**Maximum zone-centre phonon frequency without LO shift, elastic constant C44, volume per atom and elastic constant C13 calculated for crystals of space group R3m that contain nitrogen**

I calculated the maximum zone-centre phonon frequency without LO shift, elastic constant C44, volume per atom and elastic constant C13 of 18 crystals of space group R3m that contain nitrogen with SevenNet-l3i5, using SevenNet 0.13.0, and collected the results in the following table.

```
crystal     max. phonon at Γ, no LO shift (cm⁻¹)  C44 (GPa)  volume per atom (Å³)  C13 (GPa)
ZrTi2Cr2N5                                   623        104                  9.77        188
HfTi4V2N7                                    707        129                  9.64        250
Ti2NbCr2N5                                   651         81                  9.54        220
InBN2                                       1144         59                 10.75        125
Al2GaB2N5                                   1104         80                  8.98        107
Ga3In2N5                                     649         54                 13.46         82
Al3Ga2N5                                     795         88                 11.06         81
HfTi3TaN5                                    550        131                 10.28        216
Y2ScInN4                                     577         80                 13.57        102
Ti4VCN4                                      605        131                  9.56        209
Zr2Hf2CN2                                    587         70                 14.10        131
GaInAsN                                      417         22                 19.55         42
BaSrNF                                       390         22                 21.53         21
TiWN                                         510         38                 11.95        171
HfTi3VN5                                     604        134                  9.85        213
ZnGeN2                                       755         67                 11.92         76
Ga7As5N2                                     466         24                 20.03         38
Zr2VMo2N5                                    753         82                 10.87        264
```

I found that a higher elastic constant C13 usually went together with a higher elastic constant C44. The trend was broken by TiWN and Al3Ga2N5: although the elastic constant C13 of TiWN (171 GPa) was higher than that of Al3Ga2N5 (81 GPa), its elastic constant C44 (38 GPa) was lower than that of Al3Ga2N5 (88 GPa). Ti2NbCr2N5 (220 GPa) and HfTi3TaN5 (216 GPa) were nearly matched in elastic constant C13, but not in elastic constant C44, where Ti2NbCr2N5 had 81 GPa and HfTi3TaN5 had 131 GPa.

Calculations like these said nothing about whether the crystals can all be made. Some of them have never been more than paper structures.